**Data brief: band gaps of crystals that contain aluminium**

Below are band gaps of 10 crystals that contain aluminium. None of the values is measured. They were computed in the unnamed plane-wave code with PBEsol. The formula determines the mean atomic mass. No calculation was involved.

\begin{tabular}{lrrr}
\hline
crystal & structure & mean atomic mass (u) & band gap (eV) \\
\hline
Al2Au & Fm-3m & 84 & 0.0 \\
Al3Cu & Cu3Au type & 36 & 0.0 \\
YAl3 & R-3m & 42 & 0.0 \\
Al2Cu & antifluorite & 39 & 0.0 \\
Al2O3 & R3m & 20 & 3.8 \\
AlOOH & Pmn2\_1 & 15 & 6.0 \\
AlGa3O6 & Cm & 33 & 2.7 \\
Al3BC & P6\_3/mmc & 21 & 0.4 \\
ScAl15N16 & P3m1 & 21 & 4.0 \\
AlCo & R3m & 43 & 0.0 \\
\hline
\end{tabular}

The trend is negative. A larger band gap usually comes with a lower mean atomic mass. Not every pair fits. For AlGa3O6, the band gap is 2.7 eV, larger than the 0.4 eV of Al3BC. Its mean atomic mass of 33 u is higher than the 21 u of Al3BC. Mean band gap: 4.2 eV for the 3 crystals that contain oxygen, 0.6 eV for all others.